# Effective electron mass, density and minimum direct gap computed for crystals of space group P-6m2

The table lists 9 crystals of space group P-6m2 with their effective electron mass, density and minimum direct gap. Every value comes from my LDA calculations in VASP.

| crystal | electron mass (mₑ) | density (g/cm³) | minimum direct gap (eV) |
|---|---|---|---|
| BP | 0.30 | 2.236 | 0.692 |
| B4PN3 | 0.08 | 2.328 | 0.349 |
| NaZnCO3F | 0.43 | 3.701 | 2.108 |
| MgCdPF | 0.21 | 3.954 | 0.970 |
| KCdCO3F | 0.41 | 4.122 | 2.003 |
| RbZnCO3F | 0.38 | 4.324 | 1.089 |
| WMoS4 | 0.51 | 6.603 | 1.615 |
| Lu2ScAlO6 | 0.81 | 7.379 | 2.994 |
| WMoTe2Se2 | 0.42 | 8.825 | 0.900 |

Where the density is higher, the effective electron mass is mostly larger as well. RbZnCO3F and NaZnCO3F don't fit the trend. Although RbZnCO3F has the higher density (4.324 g/cm³ versus 3.701 g/cm³), its effective electron mass is smaller: 0.38 mₑ against 0.43 mₑ. The same happens with WMoTe2Se2 and WMoS4. The density is 8.825 g/cm³ for WMoTe2Se2 and 6.603 g/cm³ for WMoS4, so the density of WMoTe2Se2 is higher, and still the effective electron mass of WMoTe2Se2 (0.42 mₑ) is smaller than that of WMoS4 (0.51 mₑ). I averaged the density separately: 2.839 g/cm³ for the 3 crystals that contain phosphorus, and 5.826 g/cm³ for the rest. Of all the crystals here, WMoTe2Se2 has the highest density, 8.825 g/cm³, and BP the lowest density, 2.236 g/cm³. LDA usually gives volumes slightly smaller than measured, and so densities slightly too high. I should add that these calculations say nothing about whether every one of these crystals can be made. Some are known only on paper.